# Crystals that contain oxygen: elastic constant C11 and elastic constant C33

This table gives the elastic constant C11 and elastic constant C33 of 6 crystals that contain oxygen. The figures were calculated, using rigid-ion Morse within LAMMPS.

| crystal | C11 (GPa) | C33 (GPa) |
|---|---|---|
| Sr3ZrTi2O9 (P4/mmm) | 313.6 | 313 |
| CoSnO3 (R3c) | 298.9 | 293 |
| Mg4ZnO5 (I4/m) | 305.1 | 299 |
| Ba3Zr2SnO9 (P4/mmm) | 342.9 | 334 |
| MgSiO3 (R3c) | 423.4 | 324 |
| Mg4SiSnO8 (P3m1) | 107.8 | 263 |

The elastic constant C11 and the elastic constant C33 tend to rise together: a higher elastic constant C11 mostly goes with a higher elastic constant C33. Compare MgSiO3 with Ba3Zr2SnO9. The elastic constant C11 is 423.4 GPa for MgSiO3 and 342.9 GPa for Ba3Zr2SnO9, so MgSiO3 has the higher elastic constant C11, but its elastic constant C33 is lower: 324 GPa against 334 GPa. The highest elastic constant C11 in the table belongs to MgSiO3, at 423.4 GPa, and the lowest to Mg4SiSnO8, at 107.8 GPa.